Using UPET with PET-MAD-S 1.6+D3(BJ), we computed the bulk modulus, elastic constant C33 and mean nearest-neighbour distance for a set of 18 crystals that contain oxygen, listed in the table that follows. Mean atomic masses are included for reference. They come from the formulas, not from the calculations.

| crystal | structure | bulk modulus (GPa) | mean atomic mass (u) | C33 (GPa) | mean nearest-neighbour distance (Å) |
|---|---|---|---|---|---|
| GeSnO4 | P-42_1m | 221.47 | 43 | 499.3 | 1.92 |
| LuYV2O8 | I-4m2 | 136.42 | 41 | 306.2 | 1.80 |
| SnSiO4 | P-42_1m | 244.06 | 35 | 592.7 | 1.82 |
| MgSnO3 | R-3 | 162.76 | 38 | 258.6 | 2.03 |
| AlInO3 | R32 | 211.50 | 38 | 314.9 | 1.96 |
| HfSnO4 | P-42_1m | 218.73 | 60 | 439.6 | 2.06 |
| PbTiO3 | P4mm | 82.38 | 61 | 54.3 | 1.99 |
| WO2 | P6_3/mmc | 89.59 | 72 | 47.0 | 2.04 |
| MgSiO3 | R-3 | 207.29 | 20 | 384.6 | 1.80 |
| Li2BiSbO6 | R3 | 130.03 | 44 | 239.3 | 1.97 |
| MgGeO3 | R-3 | 185.96 | 29 | 311.1 | 1.89 |
| Na2TiMoO6 | R3 | 113.75 | 29 | 187.2 | 1.93 |
| HfO2 | P4_2/nmc | 203.10 | 70 | 331.9 | 2.06 |
| V2MoSiO10 | P-4 | 41.94 | 28 | 44.5 | 1.67 |
| KCoO2 | R-3m | 145.80 | 33 | 292.3 | 2.11 |
| CaAlSbO | P6_3mc | 62.41 | 51 | 101.2 | 2.14 |
| Ba2ZrSnO6 | P4/mmm | 156.47 | 58 | 319.7 | 2.24 |
| PdO2 | CdI2 type | 74.21 | 46 | 36.8 | 2.01 |

The elastic constant C33 and the bulk modulus follow each other fairly well. A higher elastic constant C33 usually means a higher bulk modulus. Compare LuYV2O8 with MgSnO3: the elastic constant C33 is higher for LuYV2O8 (306.2 GPa against 258.6 GPa), while the bulk modulus is lower (136.42 GPa against 162.76 GPa). HfO2 does not follow the tendency either. Its elastic constant C33 of 331.9 GPa is higher than the 314.9 GPa of AlInO3, while its bulk modulus of 203.10 GPa is lower than that of AlInO3, which is 211.50 GPa. A clean group trend shows up in MgSiO3 384.6 GPa, MgGeO3 311.1 GPa, MgSnO3 258.6 GPa. As one element moves down its group, the elastic constant C33 goes down each time.